## Table: mean nearest-neighbour distance, density and entropy at 298 K for crystals of two elements

Here are the calculated mean nearest-neighbour distance, density and entropy at 298 K for 10 crystals of two elements, obtained with r2SCAN in VASP.

| crystal | structure | mean nearest-neighbour distance (Å) | density (g/cm³) | entropy at 298 K (J/(K·mol of atoms)) |
|---|---|---|---|---|
| Al2O3 | Cmc2_1 | 1.7235 | 2.578 | 13.7 |
| TiS2 | Fd-3m | 2.4273 | 3.151 | 26.0 |
| Si3Sn | Fmm2 | 2.4181 | 3.414 | 25.2 |
| BN | zinc blende | 1.5646 | 3.494 | 3.2 |
| AlNi | Pmmn | 2.4582 | 5.997 | 25.0 |
| InN | wurtzite | 2.1638 | 6.836 | 22.5 |
| VGa | P4/mmm | 2.6321 | 7.294 | 28.6 |
| SnO2 | Pa-3 | 2.0820 | 7.554 | 17.5 |
| InNi | CsCl type | 2.6998 | 9.510 | 39.5 |
| Au3Rh | Cu3Au type | 2.8623 | 17.369 | 44.8 |

The entropy at 298 K is highest for Au3Rh (44.8 J/(K·mol of atoms)) and lowest for BN (3.2 J/(K·mol of atoms)). On the whole, the mean nearest-neighbour distance is larger where the entropy at 298 K is higher. Compare TiS2 with AlNi: entropy at 298 K 26.0 J/(K·mol of atoms) against 25.0 J/(K·mol of atoms), mean nearest-neighbour distance 2.4273 Å against 2.4582 Å. The entropy at 298 K of TiS2 is higher, and still its mean nearest-neighbour distance is smaller.